## Calculated minimum direct gap, mean nearest-neighbour distance and density of crystals of three elements

Using r2SCAN+D3(BJ) as implemented in GPAW 26.7.0, the minimum direct gap, mean nearest-neighbour distance and density were computed for 14 crystals of three elements. The table summarizes these values. The mean atomic mass is derived from the composition given by the formula, not from any calculation.

\begin{tabular}{lrrrrr}
\hline
crystal & structure & minimum direct gap (eV) & mean nearest-neighbour distance (Å) & density (g/cm³) & mean atomic mass (u) \\
\hline
GeBiTe3 & R-3 & 0.63 & 2.67 & 6.532 & 132.88 \\
In2TeSe & P-6m2 & 0.42 & 2.73 & 5.575 & 109.05 \\
ZnCdTe2 & P-4m2 & 1.45 & 2.68 & 5.810 & 108.25 \\
AlIn3Sb4 & Pmm2 & 0.61 & 2.74 & 5.406 & 107.31 \\
MgCdTe2 & P3m1 & 1.91 & 2.79 & 4.817 & 97.98 \\
HfSn3Se8 & P-3m1 & 0.58 & 2.69 & 6.189 & 97.20 \\
GaIn5Se6 & Cm & 0.86 & 2.59 & 5.424 & 93.14 \\
Ga2SeS & P-3m1 & 1.81 & 2.40 & 4.495 & 62.62 \\
NaAg3Cl4 & P-43m & 2.21 & 2.59 & 3.763 & 61.05 \\
CuAgCl2 & P4/mmm & 1.54 & 2.66 & 5.355 & 60.58 \\
Ga3InN4 & P3m1 & 1.08 & 1.97 & 6.320 & 47.50 \\
CdH2O2 & P-3m1 & 2.65 & 1.23 & 4.994 & 29.28 \\
KMgF3 & cubic perovskite & 8.72 & 2.15 & 3.208 & 24.08 \\
AlB6N7 & Fmm2 & 4.20 & 1.46 & 2.420 & 13.56 \\
\hline
\end{tabular}

The highest density in the table belongs to GeBiTe3 (6.532 g/cm³), while AlB6N7 has the lowest (2.420 g/cm³). The minimum direct gap and the density tend to move in opposite directions: most crystals with a larger minimum direct gap have a lower density. The comparison of GeBiTe3 with In2TeSe runs against this pattern. Although GeBiTe3 has a larger minimum direct gap (0.63 eV versus 0.42 eV), its density of 6.532 g/cm³ is higher than that of In2TeSe (5.575 g/cm³).